# A table of net spin moment per atom, density and mean nearest-neighbour distance for crystals that contain antimony

We used VASP 6.6.1 with PBE to calculate the net spin moment per atom, density and mean nearest-neighbour distance of 11 crystals that contain antimony, and the table summarizes what came out.

```
crystal     structure  net moment per atom (μB)  density (g/cm³)  mean nearest-neighbour distance (Å)
Mn2NiAuSb2        R3m                     1.495            8.537                                2.592
Cr2BiSb         P-6m2                     1.494            8.269                                2.788
Mn2CoNiSb2        R3m                     1.168            7.785                                2.525
Mn6AlBSb          P-6                     1.180            7.159                                2.297
EuSnSbN          P3m1                     1.739            6.840                                2.415
ScMn2Sb2        P-3m1                     1.212            6.157                                2.695
BaFeSbF        P4/nmm                     0.000            6.002                                2.629
CaMnSb2        I4/mmm                     0.870            5.571                                2.951
MnSnSb2O8        C2/m                     0.388            5.149                                1.935
MnSnSbAsO8         Cm                     0.406            4.877                                1.847
FeSbS4           Cmmm                     0.000            4.134                                2.363
```

- The net spin moment per atom tends to follow the density, being larger for most crystals whose density is higher.
- BaFeSbF and MnSnSbAsO8 run against this tendency. Although the density of BaFeSbF is higher, 6.002 g/cm³ as against 4.877 g/cm³, its net spin moment per atom (0.000 μB) is smaller than that of MnSnSbAsO8 (0.406 μB).
- The same holds for Cr2BiSb relative to EuSnSbN, where the density is higher for Cr2BiSb (8.269 g/cm³ versus 6.840 g/cm³) while the net spin moment per atom is smaller for Cr2BiSb, at 1.494 μB against 1.739 μB.
- The highest density in the table belongs to Mn2NiAuSb2, at 8.537 g/cm³, while FeSbS4 has the lowest, at 4.134 g/cm³.